Computed Young's modulus and volume per atom in a set of crystals of space group P-43m that contain tellurium

The table below lists Young's modulus and volume per atom for 9 crystals of space group P-43m that contain tellurium, calculated with r2SCAN in VASP 6.6.1.

```
crystal   Young's modulus (GPa)  volume per atom (Å³)
Mg3CdTe4                     37                 34.10
Mg4TeSe3                     45                 27.93
Mg4Te3Se                     39                 31.68
Mg3HgTe4                     37                 34.15
CdHg3Te4                     36                 35.52
Hg3PbTe4                      9                 38.71
Cd3PbTe4                     11                 38.37
MgBe3Te4                     73                 25.36
MgHg3Te4                     37                 35.08
```

The largest volume per atom in the table is that of Hg3PbTe4, at 38.71 Å³, and the smallest is that of MgBe3Te4, at 25.36 Å³. A larger volume per atom mostly goes together with a lower Young's modulus in this table. For the 6 entries that contain magnesium, the mean volume per atom comes to 31.38 Å³. The rest of the table averages 37.53 Å³.